## Elastic constant C11, Debye temperature, elastic constant C12 and minimum direct gap computed for crystals that contain selenium

Calculated values of elastic constant C11, Debye temperature, elastic constant C12 and minimum direct gap for 14 crystals that contain selenium follow. Method: r2SCAN, program: unnamed code.

```json
[
  {"crystal": "In4Se3S3", "structure": "R32", "C11 (GPa)": 115, "elastic Debye temperature (K)": 236.5, "C12 (GPa)": 67.8, "minimum direct gap (eV)": 0.265},
  {"crystal": "Cu2HgSiSe4", "structure": "I-42m", "C11 (GPa)": 90, "elastic Debye temperature (K)": 240.7, "C12 (GPa)": 56.8, "minimum direct gap (eV)": 0.225},
  {"crystal": "Mg2Zn2SeS3", "structure": "P3m1", "C11 (GPa)": 102, "elastic Debye temperature (K)": 329.3, "C12 (GPa)": 51.3, "minimum direct gap (eV)": 2.446},
  {"crystal": "ZnCd5SeS5", "structure": "P31m", "C11 (GPa)": 86, "elastic Debye temperature (K)": 225.8, "C12 (GPa)": 50.5, "minimum direct gap (eV)": 1.575},
  {"crystal": "PtSe", "structure": "P4_2/mmc", "C11 (GPa)": 172, "elastic Debye temperature (K)": 187.4, "C12 (GPa)": 48.6, "minimum direct gap (eV)": 0.354},
  {"crystal": "ZnBe3SeS3", "structure": "R3m", "C11 (GPa)": 159, "elastic Debye temperature (K)": 513.5, "C12 (GPa)": 47.7, "minimum direct gap (eV)": 3.307},
  {"crystal": "Mg3ZnSe4", "structure": "P-43m", "C11 (GPa)": 68, "elastic Debye temperature (K)": 262.1, "C12 (GPa)": 45.3, "minimum direct gap (eV)": 2.805},
  {"crystal": "MgZnSe2", "structure": "P3m1", "C11 (GPa)": 87, "elastic Debye temperature (K)": 260.1, "C12 (GPa)": 43.6, "minimum direct gap (eV)": 2.243},
  {"crystal": "ZnHgSe2", "structure": "P6_3mc", "C11 (GPa)": 79, "elastic Debye temperature (K)": 191.9, "C12 (GPa)": 43.1, "minimum direct gap (eV)": 0.255},
  {"crystal": "BeCdHgSe3", "structure": "P3m1", "C11 (GPa)": 72, "elastic Debye temperature (K)": 191.1, "C12 (GPa)": 39.0, "minimum direct gap (eV)": 0.647},
  {"crystal": "Li2HgSiSe4", "structure": "I-42m", "C11 (GPa)": 57, "elastic Debye temperature (K)": 212.7, "C12 (GPa)": 36.8, "minimum direct gap (eV)": 1.748},
  {"crystal": "Cd2TeSe", "structure": "R3m", "C11 (GPa)": 69, "elastic Debye temperature (K)": 170.0, "C12 (GPa)": 34.6, "minimum direct gap (eV)": 0.646},
  {"crystal": "Zn2SeS", "structure": "P-4m2", "C11 (GPa)": 124, "elastic Debye temperature (K)": 315.5, "C12 (GPa)": 32.6, "minimum direct gap (eV)": 2.166},
  {"crystal": "BeSeO4", "structure": "I-4", "C11 (GPa)": 76, "elastic Debye temperature (K)": 416.8, "C12 (GPa)": -12.3, "minimum direct gap (eV)": 5.516}
]
```

Where the Debye temperature is higher, the minimum direct gap is usually larger too. Compare Cu2HgSiSe4 with BeCdHgSe3: Debye temperature 240.7 K and 191.1 K, minimum direct gap 0.225 eV and 0.647 eV. Here the higher Debye temperature comes with the smaller minimum direct gap.

ZnBe3SeS3 has the highest Debye temperature in the table, 513.5 K, and Cd2TeSe the lowest, 170.0 K. Averaged over the 3 crystals that contain beryllium, the Debye temperature is 373.8 K. The remaining entries average 239.3 K.